Listed here are gap between filled and empty levels and outward shift of the neighbours for 17 point defects in crystals that contain molybdenum. The values were obtained from calculations with PBEsol in GPAW 26.7.0.

| crystal | crystal structure | defect | gap between filled and empty levels (eV) | mean outward shift of neighbours (Å) |
|---|---|---|---|---|
| Mo3Te2S4 | – | Mo vacancy (next to 3 S and 3 Te), sheet, cell of 26 atoms | 0.000 | -0.043 |
| WMo2Se6 | – | Mo vacancy (site 1 of 2), sheet, cell of 26 atoms | 0.000 | -0.089 |
| W3MoO12 | P4mm | W vacancy (site 2 of 3), cell of 31 atoms | 0.000 | -0.369 |
| WMoO6 | P4mm | O vacancy (next to 1 Mo and 1 W), cell of 31 atoms | 0.000 | -0.044 |
| MoSi2 | P6_222 | Mo vacancy, cell of 26 atoms | 0.000 | -0.053 |
| Ba2ZnMoO6 | Fm-3m | Mo vacancy, cell of 39 atoms | 0.000 | 0.263 |
| W2MoSi6 | C222 | Si-on-Mo antisite, cell of 36 atoms | 0.000 | -0.011 |
| CdMoSiO6 | P312 | O vacancy, cell of 26 atoms | 0.000 | 0.283 |
| Mo3Se2S4 | – | Mo vacancy (next to 3 S and 3 Se), sheet, cell of 26 atoms | 0.033 | -0.059 |
| WMo2S6 | – | W vacancy, sheet, cell of 35 atoms | 0.111 | 0.037 |
| W2MoSe2S4 | – | Se-on-W antisite (next to 4 S and 2 Se), sheet, cell of 27 atoms | 0.133 | 0.101 |
| Cr2MoSi6 | C222 | Cr-on-Mo antisite, cell of 36 atoms | 0.204 | -0.041 |
| MoSe2 | – | Se-on-Mo antisite, sheet, cell of 36 atoms | 0.299 | 0.124 |
| MoTe2 | – | Te vacancy, sheet, cell of 35 atoms | 0.864 | -0.065 |
| MoSeS | – | S vacancy, sheet, cell of 35 atoms | 1.032 | -0.004 |
| MoS2 | – | S vacancy, sheet, cell of 35 atoms | 1.032 | -0.008 |
| Mo4Se7S | – | Se vacancy (site 1 of 3), sheet, cell of 35 atoms | 1.090 | -0.021 |

The outward shift of the neighbours ranges from -0.369 Å for the W vacancy in W3MoO12 to 0.283 Å for the O vacancy in CdMoSiO6. Within this set, the outward shift of the neighbours and the gap between filled and empty levels vary without a clear connection.